### Table: shear modulus and elastic constant C44, crystals that contain aluminium

Below are 20 crystals that contain aluminium with their shear modulus and elastic constant C44. All values were calculated in UPET at the PET-OMAD-S level.

```
crystal          structure  shear modulus (GPa)  C44 (GPa)
Al3Cu2Ir            P4/mmm                   50       97.9
HfAlAu        half-Heusler                   64       72.4
ScAl3Ga2N6            P3m1                   82       60.1
TiAl              I4_1/amd                   43       55.0
Al5SbAs2P2           I-4m2                   35       46.0
Y6AlInN8             P-42m                   33       44.3
Al2Se3                R-3c                   40       35.5
GaAlP2                P3m1                   43       35.3
Al2CuAgS4            I-42m                   26       35.0
Al6P5N                P31m                   43       33.0
Al5SbAs2P2             R3m                   34       31.4
ZnAl2Pt              P-3m1                   17       31.2
InAlSb2              I-42d                   23       30.9
ZnAl2Te4               I-4                   20       27.8
Al3Ga5Sb3As5          P3m1                   31       27.0
AlB2                P6/mmm                  105       26.8
ScAl2Sb3             P-6m2                   23       26.5
Al2Ga5Bi3As4           R3m                   25       23.3
La6MgAl             P4/mmm                   13       13.9
AlAgSe2              I-42d                   14       13.3
```

On the whole, crystals with a higher elastic constant C44 also have a higher shear modulus, though not without exception. Against the trend, Y6AlInN8 has a shear modulus of 33 GPa, lower than the 105 GPa of AlB2, even though its elastic constant C44 of 44.3 GPa is higher than the 26.8 GPa of AlB2. For Al3Ga5Sb3As5 and AlB2 the elastic constant C44 is almost equal (27.0 GPa, 26.8 GPa), while the shear modulus is 31 GPa for the first and 105 GPa for the second. Bear in mind that some of these crystals exist only on paper. Calculations like these do not show whether they can be made.